A table of density and band gap for crystals that contain zinc

Below are the density and band gap of 10 crystals that contain zinc. They come from r2SCAN calculations in VASP. The mean atomic mass comes from the chemical formula, not from the calculations.

| crystal | mean atomic mass (u) | density (g/cm³) | band gap (eV) |
|---|---|---|---|
| Zn3Ag (P-6m2) | 76.0 | 8.406 | 0.00 |
| Zn3Sn2O5 (Imm2) | 51.4 | 5.502 | 1.80 |
| Sc3ZnGaCdO8 (R3m) | 36.5 | 4.973 | 3.22 |
| ScZn4AlO7 (P6_3/mmc) | 34.3 | 5.021 | 2.40 |
| ZrTaZnPt (P4mm) | 133.2 | 12.717 | 0.00 |
| ZnPbTeS (P4/mmm) | 108.1 | 6.987 | 0.00 |
| Mg3ZnSe3S (Cm) | 50.9 | 3.464 | 2.82 |
| MgZn2Se2S (P-3m1) | 57.5 | 5.179 | 0.45 |
| La2Zn3Pt3 (Amm2) | 132.4 | 10.851 | 0.00 |
| Zn4SnS5 (R-3m) | 54.1 | 5.081 | 0.00 |

The 3 crystals that contain oxygen have a mean band gap of 2.47 eV. The others have a mean of 0.47 eV. A trend links the two properties. When the mean atomic mass is higher, the band gap is usually smaller. Compare Sc3ZnGaCdO8 with ScZn4AlO7. The mean atomic mass of Sc3ZnGaCdO8 is higher, at 36.5 u against 34.3 u. But its band gap is larger, at 3.22 eV against 2.40 eV.